Net spin moment per atom, degree of spin polarisation near the Fermi level, density of states near the Fermi level and formation energy of crystals of space group P-6m2

Calculations with PBE in SIESTA give the net spin moment per atom, degree of spin polarisation near the Fermi level, density of states near the Fermi level and formation energy of the 13 crystals of space group P-6m2 listed in the table below.

\begin{tabular}{lrrrr}
\hline
crystal & net moment per atom (μB) & degree of spin polarisation (\%) & DOS within 0.2 eV of the Fermi level (states/eV per atom) & formation energy (eV/atom) \\
\hline
Co5Pd3 & 1.199 & 58.08 & 1.054 & 0.0718 \\
FeNi2Pt & 1.078 & 66.18 & 1.065 & -0.0204 \\
Mn4AlInC2 & 1.037 & 23.67 & 0.638 & -0.1177 \\
TaFeN2 & 0.765 & 36.78 & 0.354 & -0.6715 \\
CsYMn2O6 & 0.582 & 18.45 & 0.125 & -1.9193 \\
V2CuAuTe4 & 0.517 & 91.21 & 0.905 & 0.0103 \\
CoAg3 & 0.450 & 60.29 & 0.732 & 0.2696 \\
Nb3CrC2N2 & 0.266 & 18.52 & 0.513 & -0.6603 \\
Co6WMo & 0.203 & 9.07 & 0.763 & -0.0647 \\
HfVNi6 & 0.092 & 36.89 & 0.696 & -0.3399 \\
Al2CuHgO4 & 0.034 & 33.48 & 0.254 & -1.9931 \\
MnCoRh6 & 0.034 & 22.05 & 1.385 & -0.0456 \\
TiNb4C2N3 & 0.013 & 6.70 & 0.526 & -0.9373 \\
\hline
\end{tabular}

As a broad tendency, the crystals with the higher formation energy are also those with the higher density of states near the Fermi level, but the tendency admits exceptions. One departure from the rule is found in CoAg3, whose formation energy of 0.2696 eV/atom is higher than the -0.0456 eV/atom of MnCoRh6, while its density of states near the Fermi level of 0.732 states/eV per atom is lower than the 1.385 states/eV per atom of MnCoRh6. The formation energy spans a range from -1.9931 eV/atom for Al2CuHgO4 up to 0.2696 eV/atom for CoAg3.